We run VASP with PBEsol on 10 point defects in crystals that contain aluminium and report their calculated outward shift of the neighbours, maximum shift of a host atom and defect formation energy in the table.

| crystal | crystal structure | defect | mean outward shift of neighbours (Å) | max. shift of a host atom (Å) | defect formation energy (eV) |
|---|---|---|---|---|---|
| AlCoNi | P3m1 | Al vacancy, cell of 26 atoms | -0.03 | 0.07 | 1.37 |
| MgAlInO4 | R3m | Mg vacancy, cell of 27 atoms | 0.12 | 0.13 | 9.12 |
| Zr2HfAlC4 | Pmmm | Zr-on-Hf antisite, cell of 32 atoms | 0.02 | 0.02 | 0.23 |
| GaAl3N4 | P3m1 | Ga-on-Al antisite (site 1 of 3), cell of 32 atoms | 0.04 | 0.05 | 1.82 |
| Al5Ni2 | C2/m | Al vacancy (next to 10 Al and 2 Ni), cell of 27 atoms | -0.08 | 0.23 | 0.53 |
| Al3InN4 | Pm-3m | Al-on-In antisite, cell of 32 atoms | -0.12 | 0.12 | -5.06 |
| AlTlF4 | I4/mcm | F vacancy (2-fold site), cell of 23 atoms | 0.01 | 0.13 | 6.59 |
| Al5As3P2 | Imm2 | As vacancy (site 2 of 2), cell of 29 atoms | -0.29 | 0.43 | 3.93 |
| Al2SbAs | R3m | As vacancy, cell of 27 atoms | -0.37 | 1.15 | 3.68 |
| Al3In3As2P4 | Cm | Al-on-In antisite (next to 4 P), cell of 36 atoms | -0.14 | 0.14 | -0.73 |

The table places the Mg vacancy in MgAlInO4 at the top in outward shift of the neighbours, with 0.12 Å, and the As vacancy in Al2SbAs at the bottom, with -0.37 Å. Where the outward shift of the neighbours is larger, the maximum shift of a host atom is usually smaller. The Mg vacancy in MgAlInO4 and the Al vacancy in AlCoNi run against this tendency: the Mg vacancy in MgAlInO4 has the larger outward shift of the neighbours of the two (0.12 Å against -0.03 Å), yet its maximum shift of a host atom, 0.13 Å, is larger than that of the Al vacancy in AlCoNi, 0.07 Å. The energies given are for neutral defects and for exchange of atoms with the pure elements.